I ran MACE-MPA-0 calculations in MACE 0.3.16 on 9 crystals that contain oxygen to get their longitudinal speed of sound, transverse speed of sound and maximum zone-centre phonon frequency without LO shift. The table gives the results.

| crystal | structure | longitudinal speed of sound (km/s) | transverse speed of sound (km/s) | max. phonon at Γ, no LO shift (cm⁻¹) |
|---|---|---|---|---|
| Hf2TiO6 | Immm | 6.06 | 2.6 | 655 |
| SnC3O8 | C2 | 6.17 | 3.7 | 1132 |
| AlGaO3 | R3m | 8.24 | 4.5 | 731 |
| Cd4SiGeO8 | P2/m | 5.71 | 2.8 | 682 |
| Mg2In2O5 | P6_3/mmc | 6.01 | 2.9 | 645 |
| InCuO2 | R-3m | 5.00 | 2.3 | 581 |
| Mg4SnO5 | R-3m | 6.84 | 3.5 | 578 |
| KBa3Ru2O9 | P6_3/mmc | 4.51 | 2.4 | 740 |
| Tl2CdSe2O6 | R-3m | 3.19 | 1.4 | 713 |

As far as I can tell, the transverse speed of sound and the maximum zone-centre phonon frequency without LO shift vary independently in this table. In this set the maximum zone-centre phonon frequency without LO shift is lowest for Mg4SnO5 (578 cm⁻¹) and highest for SnC3O8 (1132 cm⁻¹).